**Calculated refractive index, lattice parameter a, effective electron mass and static permittivity for crystals of space group Fm-3m that contain fluorine**

Calculations with r2SCAN in the unnamed plane-wave code supplied the refractive index, lattice parameter a, effective electron mass and static permittivity shown for the 8 crystals of space group Fm-3m that contain fluorine in this table.

```
crystal   long-wavelength refractive index  a (Å)  electron mass (mₑ)  static relative permittivity
CaSiF6                                1.34  7.867                0.63                          4.18
K2SiF6                                1.36  8.036                0.56                          4.95
K2NaAlF6                              1.40  8.084                0.54                          6.07
Cs2SiF6                               1.40  8.885                0.52                          4.89
Cs2SnF6                               1.43  9.167                0.69                          5.76
Cs2PtF6                               1.50  9.033                2.66                          4.92
Cs2YAgF6                              1.55  9.222                0.54                         10.28
Tl2SiF6                               1.59  8.442                0.54                         12.21
```

- Of the crystals in the table, Cs2YAgF6 has the largest lattice parameter a, at 9.222 Å, and CaSiF6 has the smallest, at 7.867 Å.
- On the whole, the lattice parameter a follows the refractive index. Where the refractive index is higher, the lattice parameter a is usually larger too.
- Among the crystals that break the pattern are Tl2SiF6 and Cs2SnF6, where a higher refractive index for Tl2SiF6 (1.59 against 1.43) goes with a smaller lattice parameter a (8.442 Å against 9.167 Å).
- Averaged over the 4 crystals that contain caesium, the lattice parameter a is 9.077 Å, against 8.107 Å for the rest.